Elastic constant C13 and mean nearest-neighbour distance for a set of crystals that contain lead

This table contains the elastic constant C13 and mean nearest-neighbour distance of 19 crystals that contain lead. All values were obtained from calculations with PBEsol in CP2K.

| crystal | C13 (GPa) | mean nearest-neighbour distance (Å) |
|---|---|---|
| Sr2TiPbO6 (P4/mmm) | 67.8 | 2.1527 |
| Zn2PbN2 (P-3m1) | 89.2 | 2.2201 |
| ZrPb2O6 (P-3m1) | 121.1 | 2.2451 |
| Ge2SnPb (P-4m2) | 30.6 | 2.7233 |
| CdPbSe2 (P3m1) | 29.5 | 2.7286 |
| SiPb3 (P3m1) | 28.3 | 2.8065 |
| Li2SnPbTe4 (I-4) | 18.5 | 2.8138 |
| CdPb2S3 (P-3m1) | 50.1 | 2.8638 |
| GePbTeS (R3m) | 27.3 | 2.8847 |
| SnPbPCl (R3m) | 31.9 | 2.9224 |
| Pb4TeSeS2 (P3m1) | 15.3 | 2.9292 |
| CdPbTeSe (R3m) | 42.0 | 2.9758 |
| GePbTeSe (P4/mmm) | 5.5 | 3.0253 |
| SnPb4Se5 (I4/mmm) | 10.7 | 3.0485 |
| CdPbTe2 (R-3m) | 38.6 | 3.0948 |
| Pb2SbBr (P3m1) | 19.3 | 3.1204 |
| Pb2SbI (P3m1) | 16.6 | 3.1846 |
| Ca3La3CdPb (R-3m) | 15.3 | 3.5267 |
| Ca3La3Pb2 (R-3m) | 12.7 | 3.5431 |

A tendency can be observed for the elastic constant C13 to be lower in crystals whose mean nearest-neighbour distance is larger, though not without exceptions. The tendency does not hold for CdPbTe2 and Li2SnPbTe4. The mean nearest-neighbour distance is 3.0948 Å for CdPbTe2 and 2.8138 Å for Li2SnPbTe4, but the elastic constant C13 of CdPbTe2, 38.6 GPa, is higher than the 18.5 GPa of Li2SnPbTe4. A further exception is found for CdPbTeSe and SiPb3. Although CdPbTeSe has the larger mean nearest-neighbour distance (2.9758 Å against 2.8065 Å), its elastic constant C13 of 42.0 GPa is higher than that of SiPb3, which is 28.3 GPa. Of the crystals in the table, ZrPb2O6 has the highest elastic constant C13 (121.1 GPa) and GePbTeSe the lowest (5.5 GPa).